Calculations with PBEsol in GPAW provide the mean nearest-neighbour distance and elastic constant C12 of the 6 crystals with the Heusler structure that contain gold compiled below.

```
crystal  mean nearest-neighbour distance (Å)  C12 (GPa)
Cd2AgAu                                 2.87     109.46
Zn2AgAu                                 2.70     127.50
LiGa2Au                                 2.73      79.55
CaCdAu2                                 2.98      72.42
Mg2CdAu                                 2.88      67.93
AuPd2Bi                                 2.85     139.20
```

The smallest mean nearest-neighbour distance in the table is that of Zn2AgAu (2.70 Å), and the largest mean nearest-neighbour distance is that of CaCdAu2 (2.98 Å). The data show a tendency for the elastic constant C12 to be lower in crystals whose mean nearest-neighbour distance is larger. Cd2AgAu and LiGa2Au run counter to this trend. The mean nearest-neighbour distance is 2.87 Å for Cd2AgAu and 2.73 Å for LiGa2Au, whereas the elastic constant C12 is 109.46 GPa and 79.55 GPa, so that the elastic constant C12 of Cd2AgAu is higher despite its larger mean nearest-neighbour distance.